**Crystals that contain sodium: calculated elastic constant C13 and minimum optical phonon frequency**

Calculated values of the elastic constant C13 and minimum optical phonon frequency are reported for 9 crystals that contain sodium. UPET was used throughout, with PET-MAD-S 1.6 as the method.

| crystal | structure | C13 (GPa) | min. optical phonon at Γ (cm⁻¹) |
|---|---|---|---|
| NaSnBr2F | P4/mmm | 3 | -99 |
| NaSr2AsI2 | P-6m2 | 10 | 34 |
| Rb2NaBiF6 | P4/mmm | 13 | -26 |
| Na4PBr2N | P3m1 | 13 | 45 |
| Na3ICl2 | P-3m1 | 17 | 65 |
| Cs2NaF3 | P-3m1 | 22 | 47 |
| Na2MgZnAs2 | P-4m2 | 22 | 105 |
| NaTiCuN2 | P-4m2 | 22 | 87 |
| NaAgCl2 | R-3m | 30 | 78 |

The elastic constant C13 ranges from 3 GPa for NaSnBr2F to 30 GPa for NaAgCl2. A higher minimum optical phonon frequency is generally accompanied by a higher elastic constant C13, although the trend is not strict. This tendency does not hold for Na2MgZnAs2 and NaAgCl2. Although Na2MgZnAs2 has the higher minimum optical phonon frequency of the two (105 cm⁻¹ against 78 cm⁻¹), its elastic constant C13, 22 GPa, is lower than that of NaAgCl2, 30 GPa. The phonon frequencies are given in the table, with imaginary frequencies shown as negative values. The appearance of an imaginary frequency indicates that the structure is not stable in this form.